Bulk modulus and Debye temperature of crystals of space group P6/mmm

Below you will find 9 crystals of space group P6/mmm with their bulk modulus and Debye temperature, all of them computed with PET-OMAD-S in UPET 0.3.1.

| crystal | bulk modulus (GPa) | elastic Debye temperature (K) |
|---|---|---|
| BaSi2 | 49.8 | 223.4 |
| YZn5 | 88.2 | 347.4 |
| ZrBe5 | 113.2 | 777.4 |
| LaCu5 | 98.9 | 262.4 |
| WO3 | 176.8 | 557.5 |
| LaZn5 | 78.0 | 292.6 |
| TaB2 | 268.1 | 605.9 |
| MgB2 | 152.7 | 1045.1 |
| WS3 | 76.0 | 329.4 |

The lowest Debye temperature belongs to BaSi2, at 223.4 K. The highest belongs to MgB2, at 1045.1 K. There is a general tendency for the Debye temperature and the bulk modulus to rise together, though not in every case. Compare ZrBe5 and WO3: the Debye temperature is higher for ZrBe5 (777.4 K, against 557.5 K), but the bulk modulus is lower (113.2 GPa, against 176.8 GPa).